**Crystals that contain tin: volume per atom, band gap and density**

Calculated quantities: volume per atom, band gap and density. Set: 13 crystals that contain tin. Method: LDA+U. Program: SIESTA.

| crystal | volume per atom (Å³) | band gap (eV) | density (g/cm³) |
|---|---|---|---|
| LiTiSnSbO6 (R3) | 11.542 | 1.780 | 5.6 |
| ZrSnO4 (I4_1/amd) | 12.927 | 2.468 | 5.9 |
| Si3SnO8 (Immm) | 8.800 | 3.535 | 5.2 |
| Ti2SnPb3O9 (P4mm) | 12.606 | 1.971 | 8.6 |
| ZrMn2SnO6 (R3) | 11.754 | 2.155 | 5.9 |
| TiSn2Pb3O9 (Pm) | 13.170 | 1.520 | 8.8 |
| SiGeSn2O8 (Cmm2) | 10.262 | 1.194 | 6.3 |
| Mg2TiSnO6 (R3) | 10.696 | 3.209 | 4.8 |
| Ba2TiSnO6 (P4/mmm) | 13.163 | 2.308 | 6.8 |
| Sr4TiSnO8 (C2/m) | 13.855 | 3.622 | 5.5 |
| Sr2SnO4 (Cmce) | 14.545 | 2.901 | 5.8 |
| SnO2 (rutile) | 12.188 | 0.595 | 6.8 |
| SnSiO4 (P6_3mc) | 22.387 | 2.782 | 2.6 |

The largest volume per atom in the table belongs to SnSiO4 (22.387 Å³), the smallest to Si3SnO8 (8.800 Å³). Band gap and volume per atom do not follow each other in any evident way here.